**Calculated Debye temperature, maximum zone-centre phonon frequency without LO shift and longitudinal speed of sound of crystals that contain ruthenium**

I ran PET-MAD-S 1.6 calculations in UPET for 12 crystals that contain ruthenium, and the table gives the resulting Debye temperature, maximum zone-centre phonon frequency without LO shift and longitudinal speed of sound.

```
crystal    structure  elastic Debye temperature (K)  max. phonon at Γ, no LO shift (cm⁻¹)  longitudinal speed of sound (km/s)
PaInRu2      Heusler                            253                                   164                                 4.2
RuBi2           Pnnm                            259                                   209                                 3.9
TaNbRu2       P4/mmm                            267                                   193                                 4.6
RuWGe2       Heusler                            323                                   208                                 4.8
RuSe2           Pnnm                            427                                   277                                 5.7
Ru3Mo3P2          Pm                            446                                   445                                 6.3
AlRu           P2_13                            453                                   399                                 6.2
RhRu3          P-6m2                            465                                   240                                 6.0
TiAl5Ru6        Cmmm                            499                                   361                                 6.4
Ru3WO8          Pmmm                            522                                   722                                 6.8
TiNbRu2O8       P2/m                            563                                   713                                 7.4
RuMoN2          Pnnm                            566                                   600                                 7.0
```

The maximum zone-centre phonon frequency without LO shift and the longitudinal speed of sound broadly rise together. Crystals with a higher maximum zone-centre phonon frequency without LO shift mostly also have a higher longitudinal speed of sound. Compare RuBi2 with TaNbRu2. The maximum zone-centre phonon frequency without LO shift is 209 cm⁻¹ for RuBi2 and 193 cm⁻¹ for TaNbRu2, so it is higher for RuBi2, yet the longitudinal speed of sound of RuBi2, 3.9 km/s, is lower than the 4.6 km/s of TaNbRu2.